Gathered in the table are 10 crystals that contain sulfur, together with their band gap and density as calculated with the unnamed code using r2SCAN.

<table>
<tr><th>crystal</th><th>band gap (eV)</th><th>density (g/cm³)</th></tr>
<tr><td>SrLi2Ta2S7 (I4/mmm)</td><td>0.00</td><td>4.68</td></tr>
<tr><td>NiCuS2 (P3m1)</td><td>0.00</td><td>4.95</td></tr>
<tr><td>PbSnS2 (P4/mmm)</td><td>0.00</td><td>6.31</td></tr>
<tr><td>CoNi2S4 (spinel)</td><td>0.00</td><td>4.98</td></tr>
<tr><td>TaNb3S8 (P2/m)</td><td>0.00</td><td>4.99</td></tr>
<tr><td>TiZnCu2Se2S2 (Aem2)</td><td>0.00</td><td>4.69</td></tr>
<tr><td>La2SeS (P4/mmm)</td><td>0.00</td><td>5.97</td></tr>
<tr><td>KSbS2 (R-3m)</td><td>1.19</td><td>3.58</td></tr>
<tr><td>Al2Cu2SeS3 (C2)</td><td>2.02</td><td>3.87</td></tr>
<tr><td>Y2S3 (Pbcn)</td><td>2.44</td><td>3.72</td></tr>
</table>

The density spans the range from 3.58 g/cm³ for KSbS2 to 6.31 g/cm³ for PbSnS2. On the whole, the band gap and the density move in opposite directions: where the band gap is larger, the density is usually lower. One departure from the trend concerns Al2Cu2SeS3 and KSbS2. Although the band gap of Al2Cu2SeS3 is larger, at 2.02 eV compared with 1.19 eV, its density is higher, 3.87 g/cm³ against 3.58 g/cm³.